# Worked example on crystals that contain ruthenium: mean nearest-neighbour distance and transverse speed of sound

We calculated the mean nearest-neighbour distance and transverse speed of sound for 12 crystals that contain ruthenium with SevenNet-l3i5 in SevenNet 0.13.0. The results are given in the table. The column for mean atomic mass did not come from the calculations. It was worked out from the formula.

```json
[
  {"crystal": "Ba3Ru2SnO9", "structure": "Cmmm", "mean nearest-neighbour distance (Å)": 2.21, "mean atomic mass (u)": 58, "transverse speed of sound (km/s)": 3.26},
  {"crystal": "RuWO5", "structure": "Amm2", "mean nearest-neighbour distance (Å)": 1.91, "mean atomic mass (u)": 52, "transverse speed of sound (km/s)": 3.23},
  {"crystal": "Al5Ru", "structure": "I4/mcm", "mean nearest-neighbour distance (Å)": 2.57, "mean atomic mass (u)": 39, "transverse speed of sound (km/s)": 2.72},
  {"crystal": "RuSi", "structure": "P2_13", "mean nearest-neighbour distance (Å)": 2.39, "mean atomic mass (u)": 65, "transverse speed of sound (km/s)": 2.69},
  {"crystal": "Ni7PdPtRu3", "structure": "Pmmm", "mean nearest-neighbour distance (Å)": 2.54, "mean atomic mass (u)": 85, "transverse speed of sound (km/s)": 2.59},
  {"crystal": "CoRu3Mo2", "structure": "Cm", "mean nearest-neighbour distance (Å)": 2.61, "mean atomic mass (u)": 92, "transverse speed of sound (km/s)": 2.28},
  {"crystal": "Cu3Ru2", "structure": "R-3m", "mean nearest-neighbour distance (Å)": 2.59, "mean atomic mass (u)": 79, "transverse speed of sound (km/s)": 2.21},
  {"crystal": "FeRu5Sn6", "structure": "C2/m", "mean nearest-neighbour distance (Å)": 2.65, "mean atomic mass (u)": 106, "transverse speed of sound (km/s)": 2.01},
  {"crystal": "CoRu5Sn6", "structure": "C2/m", "mean nearest-neighbour distance (Å)": 2.67, "mean atomic mass (u)": 106, "transverse speed of sound (km/s)": 1.93},
  {"crystal": "AgIrRu2", "structure": "C2/m", "mean nearest-neighbour distance (Å)": 2.69, "mean atomic mass (u)": 126, "transverse speed of sound (km/s)": 1.82},
  {"crystal": "RuBiO3", "structure": "R3m", "mean nearest-neighbour distance (Å)": 2.08, "mean atomic mass (u)": 72, "transverse speed of sound (km/s)": 1.76},
  {"crystal": "CoRu2Sn", "structure": "Pm-3m", "mean nearest-neighbour distance (Å)": 2.61, "mean atomic mass (u)": 95, "transverse speed of sound (km/s)": 1.66}
]
```

Reading down the column, we found the highest transverse speed of sound for Ba3Ru2SnO9 (3.26 km/s) and the lowest transverse speed of sound for CoRu2Sn (1.66 km/s). When the crystals were compared by mean atomic mass and by transverse speed of sound, a higher mean atomic mass was mostly matched by a lower transverse speed of sound.

For CoRu3Mo2 compared with RuBiO3, the tendency was reversed. The mean atomic mass was 92 u against 72 u, while the transverse speed of sound was 2.28 km/s against 1.76 km/s, so CoRu3Mo2 had the higher mean atomic mass and still the higher transverse speed of sound. The 3 crystals that contain oxygen had a mean transverse speed of sound of 2.75 km/s, against 2.21 km/s for the rest.